Calculated values of distance to the site's neighbours and change in volume per atom, antimony-doped crystals

Below are the distance to the site's neighbours and change in volume per atom of 9 antimony-doped crystals. All values come from PBEsol calculations run in GPAW 26.7.0.

| crystal | crystal structure | defect | mean distance to neighbours (Å) | change in volume (%) |
|---|---|---|---|---|
| CsRbSnI6 | F-43m | Sb-doped, cell of 36 atoms | 2.9088 | 0.239 |
| GeSn | zinc blende | Sb-doped, cell of 32 atoms | 2.6922 | 0.955 |
| Cu2ZnSnSe4 | I-42m | Sb-doped, cell of 32 atoms | 2.6803 | 0.559 |
| Se | P3_121 | Sb-doped, cell of 27 atoms | 2.6674 | 1.022 |
| Si5Sn | Imm2 | Sb-doped, cell of 30 atoms | 2.6019 | -0.321 |
| Si5Ge3 | P3m1 | Sb-doped, cell of 32 atoms | 2.5952 | 1.771 |
| YFe2Si2 | I4/mmm | Sb-doped, cell of 25 atoms | 2.4634 | 2.657 |
| MgRh2O4 | spinel | Sb-doped, cell of 28 atoms | 2.1466 | 3.628 |
| SiGe3C4 | P-43m | Sb-doped, cell of 32 atoms | 2.1004 | 2.652 |

The largest and smallest values of change in volume per atom are found for Sb-doped MgRh2O4 (3.628 %) and Sb-doped Si5Sn (-0.321 %) respectively. Ranked by distance to the site's neighbours, the crystals largely fall in the reverse order in change in volume per atom, but the match is not exact. One exception is Sb-doped GeSn compared with Sb-doped Si5Sn. Its distance to the site's neighbours of 2.6922 Å exceeds the 2.6019 Å of Sb-doped Si5Sn, while its change in volume per atom of 0.955 % is larger than the -0.321 % of Sb-doped Si5Sn.